### Calculated in-plane Young's modulus and mean nearest-neighbour distance of sheets that contain niobium

These are my MACE-MPA-0 results from MACE for 7 sheets that contain niobium, listing the in-plane Young's modulus and mean nearest-neighbour distance of each.

| crystal | in-plane Young's modulus (N/m) | mean nearest-neighbour distance (Å) |
|---|---|---|
| NbO2 | 180 | 2.11 |
| NbWS4 | 105 | 2.43 |
| NbWSe4 | 101 | 2.58 |
| NbSeS | 66 | 2.53 |
| NbMoTe4 | 66 | 2.77 |
| NbWTe4 | 64 | 2.75 |
| HfNbTe2SeS | 48 | 2.65 |

As a rough trend, the entries with a higher in-plane Young's modulus have a smaller mean nearest-neighbour distance. One case that doesn't fit is NbMoTe4 compared with HfNbTe2SeS. The in-plane Young's modulus of NbMoTe4 is 66 N/m and that of HfNbTe2SeS is 48 N/m, but the mean nearest-neighbour distance of NbMoTe4 (2.77 Å) is larger than the 2.65 Å of HfNbTe2SeS. The mean nearest-neighbour distance ranges from 2.11 Å for NbO2 up to 2.77 Å for NbMoTe4.